# Calculated effective electron mass and mean nearest-neighbour distance of single layers

Below are 8 single layers with their effective electron mass and mean nearest-neighbour distance. The values come from calculations with optB88-vdW, run in SIESTA 5.4.2.

| crystal | electron mass (mₑ) | mean nearest-neighbour distance (Å) |
|---|---|---|
| PbSe | 0.1 | 2.8716 |
| GaSe | 0.2 | 2.4995 |
| GaTe | 0.3 | 2.6021 |
| WS2 | 0.3 | 2.4362 |
| ZrSnO4 | 0.4 | 2.1297 |
| SnO2 | 0.4 | 2.1420 |
| Zr2HfSnO8 | 0.4 | 2.1194 |
| ZrHfO4 | 1.4 | 2.1094 |

The effective electron mass and the mean nearest-neighbour distance tend to run opposite. A larger effective electron mass usually comes with a smaller mean nearest-neighbour distance. This does not hold for GaTe and GaSe. GaTe has the larger effective electron mass of the two, 0.3 mₑ against 0.2 mₑ. Its mean nearest-neighbour distance of 2.6021 Å is larger than the 2.4995 Å of GaSe. At 1.4 mₑ, the effective electron mass of ZrHfO4 is the largest here. The effective electron mass of PbSe, 0.1 mₑ, is the smallest.